We look at 9 crystals of space group I-4m2 that contain tellurium. The table gives their lattice parameter a, density and formation energy. The values were calculated in UPET with PET-MAD-S 1.6+D3(BJ). The mean atomic mass does not come from the calculations. It is found from the formula alone.

| crystal | a (Å) | density (g/cm³) | formation energy (eV/atom) | mean atomic mass (u) |
|---|---|---|---|---|
| Y2TeSe2 | 4.357 | 4.58 | -1.79 | 93 |
| Cd3Te2S | 4.450 | 5.56 | -0.62 | 104 |
| Zn3Te2S | 4.134 | 5.38 | -0.68 | 81 |
| ZnCd4Te4Se | 4.463 | 5.75 | -0.58 | 110 |
| Cd3Te2Se | 4.504 | 5.73 | -0.60 | 112 |
| MgScTe2I | 4.373 | 4.39 | -1.10 | 90 |
| Mg5Te4S | 4.430 | 3.60 | -1.17 | 66 |
| Zn3Te2Se | 4.191 | 5.64 | -0.65 | 88 |
| ZnCd2Te3 | 4.469 | 5.78 | -0.54 | 112 |

Cd3Te2Se has the largest lattice parameter a in the table, 4.504 Å. The smallest lattice parameter a belongs to Zn3Te2S, with 4.134 Å. As a rule, the lattice parameter a is larger in the crystals whose mean atomic mass is higher. The rule is not strict. Compare Y2TeSe2 and Mg5Te4S. The mean atomic mass is higher for Y2TeSe2, 93 u against 66 u. Still, the lattice parameter a of Y2TeSe2 is smaller, 4.357 Å against 4.430 Å. Now group the crystals. Those that contain cadmium number 4. Their lattice parameter a averages 4.471 Å, against 4.297 Å for the others.